Table of band gaps for crystals that contain sulfur

In the table, 9 crystals that contain sulfur are listed together with their band gaps, obtained from WC calculations performed in Quantum ESPRESSO. The geometries were taken from an earlier relaxation with PBE+D3(BJ). Unlike the other columns, the mean atomic mass is obtained directly from the composition.

| crystal | mean atomic mass (u) | band gap (eV) |
|---|---|---|
| BiSbTe2S (R3m) | 124 | 0.47 |
| In2SeS (P3m1) | 85 | 0.38 |
| TaMoSe2S2 (P3m1) | 83 | 0.00 |
| WS2 (P6_3/mmc) | 83 | 0.83 |
| Mo3SnSe4S4 (Pmm2) | 71 | 0.00 |
| Hf2TiS6 (C2/m) | 66 | 0.25 |
| GaInS2 (P-6m2) | 62 | 0.85 |
| MoS2 (P6_3/mmc) | 53 | 0.71 |
| TiS2 (CdI2 type) | 37 | 0.00 |

For the crystals listed here, the band gap and the mean atomic mass appear to be unrelated. The 3 crystals that contain selenium have a mean band gap of 0.13 eV, against 0.52 eV for the rest. Band gaps calculated with WC are usually smaller than measured ones.